For 6 films with (11-20) faces, the surface energy and band gap were calculated with PBEsol. The calculations were performed with the unnamed plane-wave code, and the results are collected in the table.

| crystal | crystal structure | film | surface energy (J/m²) | band gap (eV) |
|---|---|---|---|---|
| Ti6NO2(11-20) | P-31m | 10.2 Å | 2.80 | 0.0 |
| ScAl2InN4(11-20) | P3m1 | 6.6 Å | 1.57 | 1.5 |
| NaMoO2(11-20) | R-3m | 4.2 Å | 1.40 | 0.0 |
| Al3Ga2SbAs4(11-20) | R3m | 8.1 Å | 0.68 | 0.9 |
| ZnS(11-20) | P6_3mc | 7.6 Å | 0.50 | 2.6 |
| CdTe(11-20) | wurtzite | 6.9 Å | 0.25 | 1.9 |

With 2.80 J/m², Ti6NO2(11-20) has the highest surface energy of all crystals in the table, whereas the surface energy of CdTe(11-20) is lowest, at 0.25 J/m². Where the surface energy is higher, the band gap is mostly smaller. This trend is not followed by ScAl2InN4(11-20) and NaMoO2(11-20). For ScAl2InN4(11-20), the surface energy is 1.57 J/m² and the band gap is 1.5 eV, while for NaMoO2(11-20) they are 1.40 J/m² and 0.0 eV. Thus the surface energy of ScAl2InN4(11-20) is higher, but its band gap is larger.